The 9 crystals of space group Pmmm considered here were each calculated with EAM, using LAMMPS, and their shear modulus, density and minimum optical phonon frequency are collected in the table.

| crystal | shear modulus (GPa) | density (g/cm³) | min. optical phonon at Γ (cm⁻¹) |
|---|---|---|---|
| Fe2Co3Ag3 | 48.98 | 9.2 | 99.2 |
| CuPd3 | 48.66 | 11.2 | 88.1 |
| Fe3Co3Ni2 | 51.42 | 8.5 | 144.5 |
| Al2Ni3Pt3 | 49.75 | 12.6 | 81.4 |
| FeCoPt2 | 61.52 | 16.3 | 70.4 |
| Fe3Co2Ni7 | 65.72 | 8.7 | 106.7 |
| Fe2CoCu | 40.47 | 8.3 | 92.3 |
| Fe2CoAu | 41.16 | 11.9 | 83.9 |
| CoCu2Pt | 52.09 | 13.3 | 81.0 |

Among the crystals in the table, Fe3Co3Ni2 has the highest minimum optical phonon frequency, at 144.5 cm⁻¹, and FeCoPt2 has the lowest minimum optical phonon frequency, at 70.4 cm⁻¹. An inverse relation between density and minimum optical phonon frequency is apparent. Crystals whose density is higher generally have a lower minimum optical phonon frequency, though not in every case. Fe3Co2Ni7 and Fe2CoCu go against this tendency. Fe3Co2Ni7 has the higher density of the two (8.7 g/cm³ against 8.3 g/cm³). Yet its minimum optical phonon frequency is higher: 106.7 cm⁻¹ against 92.3 cm⁻¹. Of the crystals in the table, 3 contain nickel. Their minimum optical phonon frequency averages 110.9 cm⁻¹, against 85.8 cm⁻¹ for the others.